The volume per atom and density in the following table were computed in MACE with MACE-MPA-0, for 8 crystals that contain oxygen.

| crystal | structure | volume per atom (Å³) | density (g/cm³) |
|---|---|---|---|
| TiSi2O6 | I4/mmm | 8.187 | 4.5 |
| Al2SiO5 | P-1 | 9.516 | 3.5 |
| TiSnO4 | Pmmm | 11.648 | 5.5 |
| MgCu3O4 | P3m1 | 11.781 | 4.9 |
| CaMnSnO4 | Imma | 14.325 | 4.6 |
| SrTaZnO4 | I4mm | 14.487 | 6.5 |
| LaY3O6 | Cm | 14.603 | 5.7 |
| Pb3O4 | P4_2/mbc | 19.701 | 8.3 |

The lowest density belongs to Al2SiO5, at 3.5 g/cm³. The highest belongs to Pb3O4, at 8.3 g/cm³. Crystals with a higher density mostly have a larger volume per atom as well. This does not hold for TiSnO4 and CaMnSnO4. Although TiSnO4 has a higher density, 5.5 g/cm³ against 4.6 g/cm³, its volume per atom of 11.648 Å³ is smaller than the 14.325 Å³ of CaMnSnO4. To get the density, divide the mean atomic mass by the volume per atom. If the mass is in u and the volume in Å³, a factor of 1.6605 converts the result to g/cm³.